## Crystals that contain germanium with their calculated density and mean nearest-neighbour distance

Listed are 12 crystals that contain germanium and their density and mean nearest-neighbour distance. The calculations used PET-MAD-S 1.6 and were carried out in UPET 0.3.1. The mean atomic mass is not a calculated result. It follows from the chemical formula.

```
crystal      structure  density (g/cm³)  mean nearest-neighbour distance (Å)  mean atomic mass (u)
W2GeSn3             Cm           12.075                                2.775                   133
GePb3TeSe3          Cm            7.160                                2.832                   132
ScGeBiTe4        I-4m2            6.190                                2.961                   120
Ni2Ir2SiGe3         Pm           10.810                                2.392                    93
ZrSiGe2            R3m            4.449                                2.466                    66
Si4Ge7Sn          P3m1            4.474                                2.433                    62
Ge2SnS3           Immm            4.620                                2.714                    60
SiGe               R3m            3.908                                2.384                    50
ZrTiSi3Ge           C2            5.191                                2.615                    49
GeSnO4          P6_3mc            2.906                                1.746                    43
Si3Ge               C2            3.437                                2.347                    39
SiGeO4          P6_3mc            2.440                                1.621                    27
```

The mean atomic mass mostly follows the mean nearest-neighbour distance. A larger mean nearest-neighbour distance usually comes with a higher mean atomic mass. Not every crystal fits. Ge2SnS3 has the larger mean nearest-neighbour distance (2.714 Å, against 2.392 Å for Ni2Ir2SiGe3) but the lower mean atomic mass (60 u, against 93 u). The mean nearest-neighbour distance ranges from 1.621 Å for SiGeO4 to 2.961 Å for ScGeBiTe4. With 2.392 Å and 2.347 Å, Ni2Ir2SiGe3 and Si3Ge have almost equal mean nearest-neighbour distances. Their mean atomic masses, 93 u and 39 u, are clearly apart.